## Calculated densities of states near the Fermi level for crystals of three elements

Calculated densities of states near the Fermi level for 9 crystals of three elements. Method vdW-DF, program SIESTA. Geometry from a prior relaxation with PBE. Mean atomic mass is not a calculated result. It follows from the formula.

| crystal | mean atomic mass (u) | DOS within 0.2 eV of the Fermi level (states/eV per atom) |
|---|---|---|
| CuPdIr4 (P4/mmm) | 156 | 1.4 |
| Ni2PdPt (P4mm) | 105 | 1.4 |
| VMoSe4 (Cmmm) | 77 | 0.9 |
| PtMoSe4 (Cmmm) | 101 | 0.8 |
| ZrTiC (R3m) | 50 | 0.6 |
| TiCuAs (P6_3/mmc) | 62 | 0.5 |
| SrRuO3 (I4/mcm) | 47 | 0.5 |
| CaFe2P2 (I4/mmm) | 43 | 0.4 |
| Al4CuPd (P4/mmm) | 46 | 0.3 |

In most rows a higher density of states near the Fermi level goes with a higher mean atomic mass. Exception: VMoSe4 has the higher density of states near the Fermi level (0.9 states/eV per atom vs 0.8 states/eV per atom for PtMoSe4), but its mean atomic mass is lower (77 u vs 101 u). 3 crystals contain palladium. Their mean density of states near the Fermi level is 1.0 states/eV per atom, against 0.6 states/eV per atom for the rest.